Results for point defects in crystals that contain gallium: change in volume per atom, maximum atomic spin moment and maximum gap near the Fermi level

The table lists change in volume per atom, maximum atomic spin moment and maximum gap near the Fermi level for 8 point defects in crystals that contain gallium, calculated with PBEsol in the unnamed plane-wave code.

| crystal | crystal structure | defect | change in volume (%) | max. spin moment of an atom (μB) | max. gap near the Fermi level (eV) |
|---|---|---|---|---|---|
| NbGaO4 | C2/m | Pb-doped, cell of 36 atoms | 4.53 | 0.175 | 1.801 |
| GaAlN2 | Cm | Cd-doped, cell of 36 atoms | 2.41 | 0.132 | 2.290 |
| Ga4SiSnO10 | Amm2 | 5% N | 1.27 | 0.531 | 1.190 |
| YGaO3 | P6_3cm | Zn-doped, cell of 30 atoms | 0.48 | 0.153 | 2.839 |
| Ga3AlN4 | Cm | Fe-doped, cell of 32 atoms | 0.10 | 3.399 | 0.609 |
| YAlGaInO6 | R3 | Mg-doped, cell of 40 atoms | -0.76 | 0.061 | 3.073 |
| GaIn3P4 | Amm2 | Ti-doped, cell of 32 atoms | -0.86 | 0.553 | 0.830 |
| GaInO3 | R3 | 25% Zn | -2.13 | 0.134 | 1.737 |

Of all entries, Pb-doped NbGaO4 has the largest change in volume per atom, 4.53 %, and GaInO3 with 25% Zn the smallest, -2.13 %. From these data, no systematic connection between maximum gap near the Fermi level and change in volume per atom can be stated. Averaged over the 3 crystals that contain indium, the change in volume per atom is -1.25 %. Averaged over the rest, it is 1.76 %.